The table below lists the density, band gap and lattice parameter a of 15 crystals of space group P3m1 that contain selenium, calculated with AM05 in SIESTA.

```
crystal,density (g/cm³),band gap (eV),a (Å)
ZnCd2SeS2,4.90,1.269,4.11
ZnCdPbSe3,5.87,1.175,4.23
NaBiTeSe,4.99,0.939,5.13
ZnCdSe2,5.38,0.857,4.17
MgZn3Te2Se2,4.84,0.832,4.25
ZnHgPbSe3,6.64,0.817,4.26
Cd4Se3S,5.36,0.789,4.29
BeCd3Te2Se2,5.48,0.595,4.30
NaAsTeSe,3.67,0.592,4.71
InSbSe2,4.21,0.585,4.82
AgSbSe2,5.41,0.514,4.72
MnZnSe2,4.75,0.455,4.09
ZnCd3Te2Se2,5.58,0.199,4.40
AuSbSe2,6.74,0.000,4.68
CuSbSe2,5.52,0.000,4.05
```

I see no clear relation between the band gap and the density in this table. For the 4 crystals that contain antimony, the band gap averages 0.275 eV. The remaining crystals average 0.774 eV.